Films with (110) faces compared by band gap and electron affinity

Values for band gap and electron affinity of 13 films with (110) faces come from revTPSS calculations run in VASP 6.6.1. Relaxation was done separately, with PBEsol.

```json
[
  {"crystal": "SiGeO4(110)", "crystal structure": "C222_1", "film": "15.0 Å", "band gap (eV)": 4.46, "electron affinity (eV)": 3.87},
  {"crystal": "CsCl(110)", "crystal structure": "CsCl type", "film": "11.5 Å", "band gap (eV)": 4.75, "electron affinity (eV)": 0.73},
  {"crystal": "CdTe(110)", "crystal structure": "zinc blende", "film": "13.8 Å", "band gap (eV)": 1.48, "electron affinity (eV)": 3.80},
  {"crystal": "Si(110)", "crystal structure": "diamond", "film": "9.6 Å, H-capped", "band gap (eV)": 1.03, "electron affinity (eV)": 3.75},
  {"crystal": "ZnSe(110)", "crystal structure": "–", "film": "10 Å, Se at the surface", "band gap (eV)": 2.06, "electron affinity (eV)": 3.65},
  {"crystal": "Zn2TeSe(110)", "crystal structure": "–", "film": "8 Å, Te at the surface", "band gap (eV)": 1.89, "electron affinity (eV)": 3.16},
  {"crystal": "CsKSe(110)", "crystal structure": "half-Heusler", "film": "14.2 Å", "band gap (eV)": 1.97, "electron affinity (eV)": 1.36},
  {"crystal": "TiSnS4(110)", "crystal structure": "Imma", "film": "7.5 Å", "band gap (eV)": 0.71, "electron affinity (eV)": 5.42},
  {"crystal": "NaSi2N3(110)", "crystal structure": "Cmc2_1", "film": "14.3 Å", "band gap (eV)": 3.29, "electron affinity (eV)": 1.11},
  {"crystal": "In2TeS(110)", "crystal structure": "Pmn2_1", "film": "7.8 Å", "band gap (eV)": 0.87, "electron affinity (eV)": 4.58},
  {"crystal": "Na2Ag5Br7(110)", "crystal structure": "–", "film": "14 Å, Na at the surface", "band gap (eV)": 1.45, "electron affinity (eV)": 3.01},
  {"crystal": "BaPbTe2(110)", "crystal structure": "–", "film": "10 Å, Pb at the surface", "band gap (eV)": 0.88, "electron affinity (eV)": 4.44},
  {"crystal": "GaAs(110)", "crystal structure": "zinc blende", "film": "4.0 Å", "band gap (eV)": 1.61, "electron affinity (eV)": 3.63}
]
```

The electron affinity ranges from 0.73 eV for CsCl(110) to 5.42 eV for TiSnS4(110). The band gap and the electron affinity tend to move in opposite directions: larger band gap, smaller electron affinity. SiGeO4(110) and Na2Ag5Br7(110) go against this: SiGeO4(110) has the larger band gap (4.46 eV vs 1.45 eV), yet its electron affinity is larger (3.87 eV vs 3.01 eV).